This page collects 13 crystals of space group P-43m together with their effective hole mass, density and effective electron mass, which we calculated with PBEsol using the unnamed plane-wave code. Unlike the other columns, the mean atomic mass comes straight from the formula rather than from the calculations.

| crystal | mean atomic mass (u) | hole mass (mₑ) | density (g/cm³) | electron mass (mₑ) |
|---|---|---|---|---|
| Au4SO | 139 | 0.264 | 11.52 | 0.50 |
| Zr3TiCo4Sb4 | 87 | 1.317 | 8.13 | 1.77 |
| ZrTi3Co4Sb4 | 80 | 1.257 | 7.84 | 1.98 |
| Hg3PbS4 | 117 | 1.395 | 7.08 | 0.52 |
| Ag4SO | 80 | 0.422 | 6.36 | 0.39 |
| MnCd3Te4 | 113 | 0.137 | 5.68 | 0.05 |
| Cu4SO | 50 | 0.338 | 5.39 | 0.17 |
| TaCu3S4 | 62 | 0.756 | 5.18 | 1.24 |
| MgCd3Se4 | 85 | 0.242 | 5.09 | 0.09 |
| GeC7 | 20 | 0.351 | 4.60 | 0.43 |
| Al3InAs4 | 62 | 0.210 | 4.28 | 0.14 |
| Si5Sn3 | 62 | 0.159 | 4.12 | 0.17 |
| Al4SbAs3 | 57 | 0.199 | 3.88 | 0.15 |

The largest effective electron mass in the table belongs to ZrTi3Co4Sb4 (1.98 mₑ), and the smallest to MnCd3Te4 (0.05 mₑ). The effective electron mass and the effective hole mass broadly move together here, with a larger effective electron mass typically paired with a larger effective hole mass. Si5Sn3 and MgCd3Se4 break the pattern: Si5Sn3 has the larger effective electron mass of the two (0.17 mₑ versus 0.09 mₑ), and still its effective hole mass (0.159 mₑ) is smaller than that of MgCd3Se4 (0.242 mₑ). A clean trend appears in the series Cu4SO 0.17 mₑ, Ag4SO 0.39 mₑ, Au4SO 0.50 mₑ: as one element is exchanged for the next one down its group, the effective electron mass goes up at each step. Splitting the table helps here: the 3 crystals that contain antimony reach a mean effective electron mass of 1.30 mₑ, and the remaining ones 0.37 mₑ.